**Computed minimum direct gaps, crystals that contain nitrogen**

FLEUR was used with PBE to calculate the minimum direct gaps of the 11 crystals that contain nitrogen tabulated below. The crystal structures had been relaxed beforehand with LDA, not with the method used for these calculations. Mean atomic mass depends only on the formula, so it is listed as given rather than computed.

| crystal | structure | minimum direct gap (eV) | mean atomic mass (u) |
|---|---|---|---|
| Sc8AlInN10 | P2/m | 0.410 | 32.08 |
| Sc3GaN4 | Cmmm | 0.444 | 32.58 |
| Sc3InN4 | Cmmm | 0.747 | 38.21 |
| Sc5GaN6 | P-3m1 | 1.188 | 31.55 |
| Y3In5N8 | Cmm2 | 1.203 | 59.55 |
| GaB2PN2 | P3m1 | 1.319 | 25.06 |
| YScAlN3 | P3m1 | 1.431 | 33.81 |
| YAl3N4 | Pm-3m | 1.610 | 28.23 |
| Zr2SN2 | P6_3/mmc | 1.639 | 48.50 |
| ScAlInN3 | P3m1 | 2.280 | 38.13 |
| ScGaN2 | P3m1 | 2.476 | 35.67 |

No consistent link between mean atomic mass and minimum direct gap is apparent in these data.